Here we have calculated the net spin moment per atom, mean nearest-neighbour distance, formation energy and band gap for 11 crystals that contain chromium, using rVV10 as the method and VASP as the program, and collected the results in a table.

| crystal | structure | net moment per atom (μB) | mean nearest-neighbour distance (Å) | formation energy (eV/atom) | band gap (eV) |
|---|---|---|---|---|---|
| VCrTe4 | P-3m1 | 0.61 | 2.7375 | -0.178 | 0.00 |
| CrTe2 | CdI2 type | 0.82 | 2.7275 | -0.128 | 0.00 |
| Cr2SiGeTe6 | R3 | 0.60 | 2.6017 | -0.109 | 0.34 |
| CrSBr | Pmmn | 1.00 | 2.4520 | -0.927 | 0.34 |
| Ti2CrSe2S4 | P3m1 | 0.24 | 2.4490 | -1.058 | 0.00 |
| Cr2SiGeSe6 | R3 | 0.60 | 2.4160 | -0.383 | 0.70 |
| Cr2SiGeS6 | R3 | 0.60 | 2.2721 | -0.641 | 0.63 |
| CrCoCuS4 | P222 | 0.28 | 2.1898 | -0.514 | 0.00 |
| CrCo2S4 | P-42m | 0.26 | 2.1689 | -0.566 | 0.00 |
| MnCrAl2Cl4O4 | Fmm2 | 0.58 | 2.0514 | -2.091 | 0.21 |
| CrBN2 | P-6m2 | 0.27 | 1.6714 | 0.063 | 0.00 |

- As a rule of thumb for this table, a larger mean nearest-neighbour distance mostly comes with a larger net spin moment per atom, even if not every pair of crystals follows it.
- The comparison of Ti2CrSe2S4 with MnCrAl2Cl4O4 goes against the trend. Although Ti2CrSe2S4 has the larger mean nearest-neighbour distance of the two, 2.4490 Å rather than 2.0514 Å, its net spin moment per atom is smaller: 0.24 μB against 0.58 μB.
- If we sort the table by mean nearest-neighbour distance, VCrTe4 comes out on top with 2.7375 Å, and CrBN2 sits at the bottom with 1.6714 Å.
- A similar mean nearest-neighbour distance does not guarantee a similar net spin moment per atom, as CrSBr and Cr2SiGeSe6 show. With 2.4520 Å and 2.4160 Å, their mean nearest-neighbour distance hardly differs, but the net spin moment per atom is 1.00 μB and 0.60 μB respectively.